The table below lists the bulk modulus, shear modulus and transverse speed of sound of 15 crystals that contain potassium, all calculated with PBEsol in the unnamed code.

| crystal | structure | bulk modulus (GPa) | shear modulus (GPa) | transverse speed of sound (km/s) |
|---|---|---|---|---|
| RbKW2O6 | Fm-3m | 219.11 | 134 | 4.10 |
| RbKNb2O6 | P4/mmm | 189.03 | 121 | 4.80 |
| K2TaSbO6 | Fm-3m | 182.20 | 123 | 4.42 |
| K2TaSbO6 | P4/mmm | 180.28 | 124 | 4.44 |
| KNaNb2O6 | R3m | 142.96 | 29 | 2.52 |
| KAsO2 | R-3m | 95.57 | 50 | 3.42 |
| KTiS2 | P-3m1 | 62.06 | 38 | 3.46 |
| KCrS2 | R-3m | 61.88 | 37 | 3.38 |
| KLi2AsO4 | I-42m | 56.96 | 33 | 3.18 |
| KAgO | I4/mmm | 32.35 | 14 | 1.84 |
| KSnSb | P6_3mc | 22.95 | 13 | 1.77 |
| K2Na3Cl5 | I4/mmm | 21.32 | 12 | 2.39 |
| K4Se5S | Cm | 17.79 | 10 | 1.77 |
| K2BrClO6 | R3m | 16.70 | 11 | 1.96 |
| Cs3K2AgSb2 | R-3m | 15.41 | 8 | 1.38 |

A higher shear modulus tended to go with a higher bulk modulus in this table. Against this tendency, the bulk modulus of K2TaSbO6 (P4/mmm) (180.28 GPa) was lower than that of RbKNb2O6 (189.03 GPa), even though K2TaSbO6 (P4/mmm) had the higher shear modulus (124 GPa against 121 GPa).

The comparison of KTiS2 with KNaNb2O6 likewise gave an exception. With 38 GPa, KTiS2 had the higher shear modulus (29 GPa for KNaNb2O6), but its bulk modulus (62.06 GPa) was lower than that of KNaNb2O6 (142.96 GPa). The 9 crystals that contain oxygen had a mean bulk modulus of 123.91 GPa. The others had a mean of 33.57 GPa. RbKW2O6 came out with the highest bulk modulus (219.11 GPa), while Cs3K2AgSb2 had the lowest bulk modulus (15.41 GPa).